**Computed values: distance to the site's neighbours and change in volume per atom of point defects in crystals that contain tin**

This table holds calculated distance to the site's neighbours and change in volume per atom for 6 point defects in crystals that contain tin. The method was MACE-MPA-0, run in MACE 0.3.16.

| crystal | crystal structure | defect | mean distance to neighbours (Å) | change in volume (%) |
|---|---|---|---|---|
| Sr2ZrSnO6 | I4/m | Na-doped, cell of 30 atoms | 2.81 | 0.0 |
| SiGe2SnO8 | Imm2 | 16.7% B | 1.93 | 0.1 |
| SiGe5Sn2 | P3m1 | 12.5% In | 2.60 | 0.1 |
| RuSn2 | I4/mcm | Pt-doped, cell of 24 atoms | 2.87 | 0.8 |
| Sn3N4 | Fd-3m | 6.25% O | 2.26 | 0.8 |
| HfSi2SnO8 | I-4m2 | 25% In | 2.01 | 6.8 |

The change in volume per atom ranges from 0.0 % for Na-doped Sr2ZrSnO6 to 6.8 % for HfSi2SnO8 with 25% In. Knowing the distance to the site's neighbours of a crystal here does not help to guess its change in volume per atom.